Calculated effective electron mass and minimum direct gap of crystals of three elements

Calculations with rMGGAC in VASP 6.6.1 provide the effective electron mass and minimum direct gap of the 10 crystals of three elements shown in the table below. Prior to these calculations, all structures were relaxed with r2SCAN. It should be kept in mind that the mean atomic mass is determined by the formula, not by the calculations.

```
crystal      structure  mean atomic mass (u)  electron mass (mₑ)  minimum direct gap (eV)
CsZnSb           P-6m2                   107                0.77                    1.589
CsZnAs           P-6m2                    91                0.18                    1.444
NaSrSb    half-Heusler                    77                0.64                    2.356
AlAuS2            R-3m                    72                0.32                    2.542
SrSbH              R3m                    70                0.36                    2.034
Mg3ZnSe4         P-43m                    57                0.24                    3.547
Be4Te3O          P-43m                    54                0.41                    0.383
NaSrP     half-Heusler                    47                0.83                    2.391
Be4Se3O          P-43m                    36                0.41                    2.587
Mg3BN3          P4/mmm                    18                0.32                    1.036
```

Of the crystals listed, NaSrP has the largest effective electron mass, at 0.83 mₑ, and CsZnAs the smallest effective electron mass, at 0.18 mₑ. Within this set of crystals, the mean atomic mass does not appear to depend on the effective electron mass in any systematic way.